For 6 point defects in crystals that contain germanium, the distance to the site's neighbours and change in volume per atom shown below come from calculations with optPBE-vdW, run in VASP.

```
crystal      crystal structure                      defect  mean distance to neighbours (Å)  change in volume (%)
GeO2                      Pbcn  Se-doped, cell of 24 atoms                           2.2965                   9.2
GeS2                  P4_2/nmc  Br-doped, cell of 24 atoms                           2.6075                   3.3
Mo3Ge                    Pm-3n  In-doped, cell of 32 atoms                           2.8470                   1.2
CuIrGeS4                  Imma  Al-doped, cell of 28 atoms                           2.4192                  −0.3
CuAgHgGeTe4                I-4  Ga-doped, cell of 32 atoms                           2.6831                  −0.4
CdGeP2                   I-42d  Co-doped, cell of 32 atoms                           2.1792                  −1.6
```

In-doped Mo3Ge tops the list for distance to the site's neighbours with 2.8470 Å, while Co-doped CdGeP2 comes last with 2.1792 Å. No clear pattern links change in volume per atom and distance to the site's neighbours among these crystals.